**Mean nearest-neighbour distance, density of states near the Fermi level and Fermi velocity for a set of crystals of space group I4/mmm**

Listed below are 10 crystals of space group I4/mmm with their mean nearest-neighbour distance, density of states near the Fermi level and Fermi velocity. These are calculated values, obtained with WC in GPAW. Unlike the other columns, the mean atomic mass is taken from the formula rather than from the calculations.

\begin{tabular}{lrrrr}
\hline
crystal & mean atomic mass (u) & mean nearest-neighbour distance (Å) & DOS within 0.2 eV of the Fermi level (states/eV per atom) & mean Fermi velocity (×10⁵ m/s) \\
\hline
Hf2Au & 184.7 & 2.95 & 0.4 & 4.9 \\
HfAu2 & 190.8 & 2.89 & 0.5 & 3.0 \\
TiTaAl2 & 70.7 & 2.80 & 0.6 & 3.9 \\
TaAl2Pt & 107.5 & 2.80 & 0.6 & 3.6 \\
TiAl2 & 33.9 & 2.78 & 0.5 & 4.5 \\
HfPd2 & 130.4 & 2.78 & 0.6 & 4.1 \\
Al2Mo & 50.0 & 2.68 & 0.9 & 3.0 \\
TaAl2Cu & 74.6 & 2.67 & 1.1 & 2.7 \\
Al2Cu & 39.2 & 2.61 & 0.3 & 11.6 \\
TaNi2 & 99.4 & 2.58 & 0.4 & 4.2 \\
\hline
\end{tabular}

Crystals with a higher density of states near the Fermi level tend, on the whole, to have a lower Fermi velocity. An exception can be seen in TiTaAl2, whose density of states near the Fermi level (0.6 states/eV per atom) is higher than that of HfAu2 (0.5 states/eV per atom), while its Fermi velocity (3.9 ×10⁵ m/s) is higher than that of HfAu2 (3.0 ×10⁵ m/s). Of the crystals in the table, TaAl2Cu has the highest density of states near the Fermi level, at 1.1 states/eV per atom, and Al2Cu has the lowest density of states near the Fermi level, at 0.3 states/eV per atom.